### A table of sheets that contain bismuth with mean nearest-neighbour distance and energy above the bulk

So we have 10 sheets that contain bismuth. For each, the table shows the mean nearest-neighbour distance and energy above the bulk, calculated with PET-OMAD-S+D3(BJ). The code was UPET.

| crystal | form | mean nearest-neighbour distance (Å) | energy above the bulk (J/m²) |
|---|---|---|---|
| BiSbS3 | 2 layers | 2.6849 | 0.563 |
| Bi2S3 | single layer | 2.7480 | 0.555 |
| GeSnBi4Se8 | 2 layers | 2.7998 | 0.659 |
| BiSb3Te2Se4 | single layer | 2.8180 | 0.706 |
| Bi4Te3S3 | single layer | 2.8237 | 0.586 |
| BiSbSe3 | 2 layers | 2.8279 | 0.678 |
| BiAsTe2Se | 2 layers | 2.8771 | 0.780 |
| Bi2TeSe2 | 3 layers | 2.9087 | 0.677 |
| Bi2Sb4Te9 | 2 layers | 2.9989 | 0.784 |
| Bi3SbTe6 | single layer | 3.0192 | 0.729 |

The energy above the bulk runs from 0.555 J/m² for Bi2S3 up to 0.784 J/m² for Bi2Sb4Te9. Now compare the energy above the bulk with the mean nearest-neighbour distance. A higher energy above the bulk mostly comes with a larger mean nearest-neighbour distance. But look at BiSb3Te2Se4 and Bi2TeSe2. BiSb3Te2Se4 has the higher energy above the bulk, 0.706 J/m² against 0.677 J/m². Yet its mean nearest-neighbour distance is smaller: 2.8180 Å against 2.9087 Å. Average the energy above the bulk over the 3 crystals that contain sulfur. You get 0.568 J/m². Over the rest, 0.716 J/m².